The table below lists the minimum optical phonon frequency, elastic constant C13 and shear modulus of 7 crystals that contain copper, all calculated with SevenNet-0 in SevenNet.

```
crystal   structure  min. optical phonon at Γ (cm⁻¹)  C13 (GPa)  shear modulus (GPa)
Al2CoCu      P4/mmm                             97.1        111                   35
CoCu6Ag      P4/mmm                             93.0        114                   35
NiCu2Ag        P4mm                             89.4        132                   30
Al2CuIr        P3m1                             87.6        110                   34
CuPt2Mo2       I4mm                             62.8        188                   55
AlCuTe2        P3m1                             47.5         32                   16
Cu7Ir         P-6m2                            −60.6         67                   28
```

There is a rough trend. A higher shear modulus usually comes with a higher elastic constant C13. Al2CoCu and NiCu2Ag go against this. Al2CoCu has the higher shear modulus of the two (35 GPa against 30 GPa), yet its elastic constant C13 is lower: 111 GPa against 132 GPa.

Reading the table: any negative frequency is really an imaginary frequency, and it tells us the structure isn't stable in this arrangement.